Computed density and mean nearest-neighbour distance for a set of crystals that contain carbon

The following table holds results for 11 crystals that contain carbon, namely their density and mean nearest-neighbour distance. These were computed with BLYP in Quantum ESPRESSO. The mean atomic mass in the table is not a result of the calculations. It follows directly from the chemical formula.

```
crystal,mean atomic mass (u),density (g/cm³),mean nearest-neighbour distance (Å)
SiC3 (P-4m2),16,3.195,1.72
SiC (P6_3mc),20,3.088,1.91
SiC (zinc blende),20,3.087,1.91
Si3C (P-4m2),24,2.575,2.10
HfTi2CN2 (P-3m1),52,7.895,2.20
V2GeC (P6_3/mmc),47,6.206,2.22
TiTa3C4 (Cmmm),80,11.692,2.24
Ta3NbC4 (Cmmm),85,12.226,2.26
Nb2CN (Pmm2),53,7.536,2.27
Ta2CN (P-6m2),97,13.843,2.27
TaC (WC type),96,13.330,2.30
```

At 2.30 Å, the mean nearest-neighbour distance of TaC is the largest in this set, while SiC3 has the smallest mean nearest-neighbour distance, 1.72 Å. The mean atomic mass mostly follows the mean nearest-neighbour distance, so that a larger mean nearest-neighbour distance tends to come with a higher mean atomic mass.

One exception is Nb2CN compared with Ta3NbC4: its mean nearest-neighbour distance is larger, 2.27 Å against 2.26 Å, but its mean atomic mass of 53 u is lower than the 85 u of Ta3NbC4. The crystals V2GeC and TiTa3C4 have nearly the same mean nearest-neighbour distance, 2.22 Å and 2.24 Å, but clearly different values of the mean atomic mass, 47 u and 80 u. Calculations with BLYP generally give slightly larger volumes than measurements, and the densities are correspondingly slightly too low.